# Table of ionisation energy, minimum direct gap, electron affinity and surface energy for films with (11-20) faces

I computed the ionisation energy, minimum direct gap, electron affinity and surface energy of 13 films with (11-20) faces at the r2SCAN level with the unnamed code, and the table below summarizes the values.

| crystal | crystal structure | film | ionisation energy (eV) | minimum direct gap (eV) | electron affinity (eV) | surface energy (J/m²) |
|---|---|---|---|---|---|---|
| LiNbO2(11-20) | P6_3/mmc | 7.2 Å | 3.03 | 0.55 | 2.5 | 2.41 |
| ScInO3(11-20) | R3c | 10.8 Å | 6.81 | 2.60 | 4.2 | 1.56 |
| AlBPN(11-20) | P3m1 | 7.9 Å | 5.32 | 2.08 | 3.2 | 1.39 |
| GaCuO2(11-20) | R-3m | 4.5 Å | 4.72 | 0.87 | 3.9 | 1.26 |
| Al3InSb3As(11-20) | R3m | 13.0 Å | 4.83 | 0.56 | 4.3 | 0.97 |
| Ga2AsP(11-20) | R3m | 9.8 Å | 5.35 | 1.43 | 4.2 | 0.80 |
| AlInP2(11-20) | R3m | 8.0 Å | 5.73 | 1.97 | 4.0 | 0.79 |
| InP(11-20) | wurtzite | 10.4 Å | 5.53 | 1.67 | 3.9 | 0.65 |
| BaRu2O6(11-20) | P-31m | 5.3 Å | 5.16 | 0.44 | 4.7 | 0.56 |
| KCaCO3F(11-20) | P-6m2 | 7.7 Å | 5.97 | 4.57 | 1.4 | 0.55 |
| Cd3SeS2(11-20) | P-3m1 | 3.9 Å | 5.55 | 1.37 | 4.2 | 0.49 |
| Zn2SeS(11-20) | P3m1 | 9.9 Å | 6.16 | 2.71 | 3.4 | 0.43 |
| HgZnTe2(11-20) | R3m | 4.4 Å | 5.44 | 2.01 | 3.5 | 0.16 |

Looking at the minimum direct gaps and ionisation energies together, a larger minimum direct gap is mostly accompanied by a higher ionisation energy. For AlBPN(11-20) and Cd3SeS2(11-20), the trend is reversed: AlBPN(11-20) has the larger minimum direct gap of the two (2.08 eV and 1.37 eV), but the ionisation energy of AlBPN(11-20) (5.32 eV) is lower than that of Cd3SeS2(11-20) (5.55 eV).